# Calculated maximum atomic spin moment and distance to the site's neighbours of aluminium-doped crystals

Here are 10 aluminium-doped crystals with their maximum atomic spin moment and distance to the site's neighbours. Every value was computed with PBE, and the runs were done in the unnamed code.

<table>
<tr><th>crystal</th><th>crystal structure</th><th>defect</th><th>max. spin moment of an atom (μB)</th><th>mean distance to neighbours (Å)</th></tr>
<tr><td>MnZn</td><td>CsCl type</td><td>Al-doped, cell of 32 atoms</td><td>3.33</td><td>2.6283</td></tr>
<tr><td>InFe2Co4Sb</td><td>R-3m</td><td>Al-doped, cell of 32 atoms</td><td>2.95</td><td>2.6839</td></tr>
<tr><td>Fe2NiPt</td><td>P2/m</td><td>Al-doped, cell of 32 atoms</td><td>2.85</td><td>2.6492</td></tr>
<tr><td>Na2CoSnO4</td><td>C2/m</td><td>Al-doped, cell of 32 atoms</td><td>2.32</td><td>1.9999</td></tr>
<tr><td>CoNiPt</td><td>P3m1</td><td>Al-doped, cell of 27 atoms</td><td>1.87</td><td>2.6402</td></tr>
<tr><td>CoNiCu2</td><td>Cm</td><td>Al-doped, cell of 24 atoms</td><td>1.60</td><td>2.5496</td></tr>
<tr><td>TaCo2</td><td>P6_3/mmc</td><td>Al-doped, cell of 36 atoms</td><td>0.71</td><td>2.4072</td></tr>
<tr><td>SiO2</td><td>C2</td><td>Al-doped, cell of 24 atoms</td><td>0.15</td><td>1.7557</td></tr>
<tr><td>HfGeO4</td><td>I4_1/a</td><td>Al-doped, cell of 24 atoms</td><td>0.10</td><td>1.8138</td></tr>
<tr><td>BeF2</td><td>P3_121</td><td>Al-doped, cell of 27 atoms</td><td>0.09</td><td>1.8376</td></tr>
</table>

Crystals with a larger maximum atomic spin moment mostly have a larger distance to the site's neighbours as well, though the trend is not strict. Compare Al-doped MnZn with Al-doped Fe2NiPt: the maximum atomic spin moment is larger for Al-doped MnZn (3.33 μB against 2.85 μB), while the distance to the site's neighbours is smaller (2.6283 Å against 2.6492 Å). At the top of the range, the maximum atomic spin moment of Al-doped MnZn is largest, at 3.33 μB. At the bottom sits Al-doped BeF2, with 0.09 μB.